Calculated work function and surface energy of films that contain aluminium

For 10 films that contain aluminium, the work function and surface energy come from calculations with PBEsol in VASP. The table collects them.

```
crystal           crystal structure    film  work function (eV)  surface energy (J/m²)
Li2AlAg(110)                  F-43m   6.6 Å               3.783                    1.0
Al2Cu(010)                     Cmmm  17.4 Å               4.485                    1.3
Al3NiPtRh(110)                 P4mm   4.1 Å               4.986                    1.8
Zr2AlN3(001)                 I4/mmm   6.7 Å               2.795                    1.9
InAlN2(11-20)                  R-3m   9.2 Å               4.559                    2.0
Al6NiPt2Ru3(010)               Cmmm  19.2 Å               4.921                    2.0
Al3Rh2Ir(001)                  C2/m   6.3 Å               4.973                    2.1
AlCo(001)                     P2_13  13.6 Å               4.586                    2.4
Hf3AlN(110)                    Cmcm  12.6 Å               3.501                    2.5
Al3NiRu(100)                   I4mm  10.7 Å               4.159                    2.5
```

The work function ranges from 2.795 eV for Zr2AlN3(001) to 4.986 eV for Al3NiPtRh(110). The surface energy does not follow the work function in any clear way here.